### Table of electron affinity, ionisation energy, minimum direct gap and mean nearest-neighbour distance for films that contain oxygen

For 12 films that contain oxygen, we calculated the electron affinity, ionisation energy, minimum direct gap and mean nearest-neighbour distance with LDA in the unnamed plane-wave code, and the results are listed in the table.

```
crystal	crystal structure	film	electron affinity (eV)	ionisation energy (eV)	minimum direct gap (eV)	mean nearest-neighbour distance (Å)
LaYO3(001)	C2/m	11.4 Å	1.780	5.305	3.62	2.246
CdO(10-10)	–	12 Å, Cd at the surface	5.717	5.908	0.19	2.111
Sr2HfSnO6(100)	I4/m	8.5 Å	3.712	6.299	2.60	2.085
Ag2O(111)	Pn-3m	5.4 Å	4.876	5.635	0.76	2.017
HfO2(100)	P4_2/nmc	3.6 Å	2.547	6.383	3.88	1.965
InGaZnO4(11-20)	R3m	8.2 Å	4.869	6.323	1.61	1.921
TiO2(110)	rutile	12.9 Å	5.599	7.680	2.08	1.850
GaCuO2(10-10)	P6_3/mmc	7.6 Å	4.505	5.288	1.41	1.840
Ga2O3(001)	C2/m	22.3 Å	5.800	7.065	1.29	1.836
SnSiO4(010)	Cmmm	12.7 Å	5.865	7.560	1.76	1.831
SiO2(001)	rutile	9.4 Å	4.260	6.845	2.58	1.705
SiGeN2O(100)	P2_1	19.1 Å	3.856	7.026	3.29	1.677
```

Compare electron affinity and minimum direct gap and you find that the larger the electron affinity, the smaller the minimum direct gap, in most but not all cases. SnSiO4(010) and Ag2O(111) run against this: SnSiO4(010) has the larger electron affinity (5.865 eV against 4.876 eV), yet its minimum direct gap is larger (1.76 eV against 0.76 eV). The electron affinity runs from 1.780 eV for LaYO3(001) up to 5.865 eV for SnSiO4(010).